Crystals that contain magnesium and their calculated minimum direct gap and mean nearest-neighbour distance

The minimum direct gap and mean nearest-neighbour distance of 8 crystals that contain magnesium, calculated at the PBEsol level with VASP, are listed in the table. Calculations of this kind do not indicate whether all of the listed crystals can be prepared, and some have been proposed only in theory.

```
crystal         structure  minimum direct gap (eV)  mean nearest-neighbour distance (Å)
MgSc2Ga2CdO8           Pm                     2.52                                 1.99
Mg3ZnSi2Ge2O12         P1                     3.16                                 1.75
Mg2Sb2O7             C2/m                     2.38                                 1.93
MgCdS2              I-42d                     2.10                                 2.46
MgAl2O4              Cmcm                     5.08                                 1.90
Mg4TeSeS2            Cmmm                     1.17                                 2.69
Mg3CdTe4            P-43m                     1.81                                 2.79
MgGeP2              P-4m2                     0.23                                 2.39
```

A broad inverse correlation between mean nearest-neighbour distance and minimum direct gap is observed, with a larger mean nearest-neighbour distance mostly going together with a smaller minimum direct gap. This tendency is not followed by Mg3CdTe4 and MgGeP2. Although the mean nearest-neighbour distance of Mg3CdTe4 is larger (2.79 Å against 2.39 Å), its minimum direct gap of 1.81 eV is larger than the 0.23 eV of MgGeP2. Averaged over the 4 crystals that contain oxygen, the minimum direct gap amounts to 3.29 eV. The average over the rest of the table is 1.33 eV.